# Computed volume per atom and lattice parameter b for crystals of space group Fmmm that contain lead

This table contains the volume per atom and lattice parameter b of 6 crystals of space group Fmmm that contain lead. All values were obtained from calculations with MACE-MPA-0 in MACE.

| crystal | volume per atom (Å³) | b (Å) |
|---|---|---|
| CdSnPb | 28.217 | 10.73 |
| CsSnPbCl5 | 33.401 | 11.82 |
| MgSnPb | 26.883 | 10.16 |
| CsSnPbI5 | 44.815 | 13.06 |
| AgSnPb | 25.629 | 10.08 |
| CsSnPbBr5 | 37.489 | 12.31 |

In this set of crystals, the sequence by lattice parameter b and the sequence by volume per atom are the same throughout. The lattice parameter b ranges from 10.08 Å for AgSnPb to 13.06 Å for CsSnPbI5. The 3 crystals that contain caesium have a mean lattice parameter b of 12.40 Å, against 10.32 Å for the remaining crystals.